**Calculated formation energy, minimum direct gap and mean nearest-neighbour distance for crystals of three elements**

What follows are calculated formation energy, minimum direct gap and mean nearest-neighbour distance for 11 crystals of three elements. I did the calculations in GPAW 26.7.0 at the LDA level.

| crystal | formation energy (eV/atom) | minimum direct gap (eV) | mean nearest-neighbour distance (Å) |
|---|---|---|---|
| Si2GeN4 (P2_1/m) | -1.0380 | 3.98 | 1.74 |
| Al5BN6 (P3m1) | -1.4908 | 4.41 | 1.79 |
| NbGaO4 (P2/c) | -2.7180 | 3.34 | 1.91 |
| Zn3CdO4 (Cm) | -1.5465 | 0.31 | 1.96 |
| ScTaO4 (I-4m2) | -3.5445 | 2.98 | 1.97 |
| AlPS4 (P222) | -0.6389 | 2.46 | 2.09 |
| LuBSe3 (R-3c) | -0.7984 | 1.81 | 2.10 |
| Al3GaP4 (P-43m) | -0.5535 | 1.48 | 2.35 |
| Ga3As2P (P6_3mc) | -0.3218 | 0.75 | 2.39 |
| CaMg2P2 (P-3m1) | -1.0187 | 2.37 | 2.61 |
| BaCa2Sb2 (P-3m1) | -1.0911 | 1.35 | 3.17 |

As far as I can see, minimum direct gap tends to drop as mean nearest-neighbour distance rises in this set. CaMg2P2 and Zn3CdO4 don't fit the trend. Although CaMg2P2 has the larger mean nearest-neighbour distance (2.61 Å versus 1.96 Å), its minimum direct gap is larger: 2.37 eV against 0.31 eV. I get the largest mean nearest-neighbour distance for BaCa2Sb2 (3.17 Å) and the smallest mean nearest-neighbour distance for Si2GeN4 (1.74 Å).